Calculations with PBE in Quantum ESPRESSO gave Young's modulus and mean nearest-neighbour distance for 12 crystals of three elements. The table collects the results.

```
crystal	structure	Young's modulus (GPa)	mean nearest-neighbour distance (Å)
Rb2TiF6	P-3m1	24	2.150
CsK3F4	Pm-3m	35	2.820
ScAgF4	R-3m	49	2.174
CaPbO2	Pmma	54	2.318
Pb4Te3Se	Pm-3m	61	3.243
Zn2TeSe	P-4m2	63	2.553
MgTlH3	cubic perovskite	69	2.186
NaScF4	R-3m	75	2.148
KNiF3	cubic perovskite	99	2.203
Al2GaP3	P3m1	121	2.382
BaZrO3	cubic perovskite	230	2.291
YInN2	P4/nmm	243	2.304
```

No clear link between the mean nearest-neighbour distance and the Young's modulus appears in these data. For CaPbO2 the mean nearest-neighbour distance is 2.318 Å, close to the 2.304 Å of YInN2. The Young's modulus of CaPbO2, 54 GPa, differs clearly from the 243 GPa of YInN2.